### Effective electron mass, minimum direct gap and density for crystals that contain rubidium

The following 18 crystals that contain rubidium are listed with their effective electron mass, minimum direct gap and density, as calculated in VASP 6.6.1 with r2SCAN.

```
crystal              structure  electron mass (mₑ)  minimum direct gap (eV)  density (g/cm³)
RbBiO2                    R-3m               0.354                      2.0             7.28
Rb2HgF4                 I4/mmm               0.629                      3.9             5.13
RbCdF3        cubic perovskite               0.445                      5.5             4.88
Rb3AuGe4                  Pmmn               0.582                      1.2             4.65
Rb2NaTi2AgO6                C2               1.039                      2.8             4.48
RbKCd2F6                 Fm-3m               0.455                      3.8             4.47
Rb2NaInF6                Fm-3m               0.582                      6.4             4.34
RbGeI3                     R3m               0.273                      1.0             4.13
CsRbPtCl6                F-43m               0.823                      2.2             3.98
Rb2NaAlF6                Fm-3m               0.494                      8.2             3.95
Rb6Br5Cl                  C2/m               0.338                      4.9             3.81
RbSnBr3       cubic perovskite               0.118                      0.6             3.76
CsRb2ScF6                 I4/m               0.518                      7.1             3.75
Rb2KNbO8                 I-42m               2.640                      3.5             3.72
RbCaBr3       cubic perovskite               0.376                      5.1             3.31
CsRbH2                  P4/mmm               0.495                      2.5             3.04
CsRbAl2Cl6               F-43m               0.415                      2.8             2.83
Rb2CaH4                 I4/mmm               0.777                      3.8             2.40
```

For these crystals, effective electron mass and minimum direct gap are not related in any evident way. Of the crystals listed, 6 contain fluorine. Their mean minimum direct gap is 5.8 eV, against 2.7 eV for the others.